We take 7 crystals that contain cobalt and compare their maximum atomic spin moments, calculated with PBEsol using FLEUR MaX-R8.1. The crystal structures were relaxed beforehand with PBE, a different method from the one used here. Mean atomic mass is read off the composition, so it is not a result of the runs.

```
crystal,structure,mean atomic mass (u),max. spin moment of an atom (μB)
Fe6Co2Ni3Pt,Pm,68.67,2.708
FeCo2,I4/mmm,57.90,2.587
FeCo2Ni,R-3m,58.10,2.459
Co4Ni8PdPt,P2/m,71.91,1.853
AlCoRu2,P-3m1,72.01,1.529
CoIr,P4/mmm,125.58,0.965
GaCo2Sn,P4/mmm,76.57,0.712
```

A larger maximum atomic spin moment usually comes with a lower mean atomic mass here, with some exceptions. Fe6Co2Ni3Pt breaks this: its maximum atomic spin moment is larger than that of FeCo2, 2.708 μB against 2.587 μB, yet its mean atomic mass is higher, 68.67 u against 57.90 u.

The largest maximum atomic spin moment belongs to Fe6Co2Ni3Pt, at 2.708 μB, and the smallest maximum atomic spin moment to GaCo2Sn, at 0.712 μB. The mean maximum atomic spin moment is 2.585 μB for the 3 crystals that contain iron and 1.265 μB for all the others.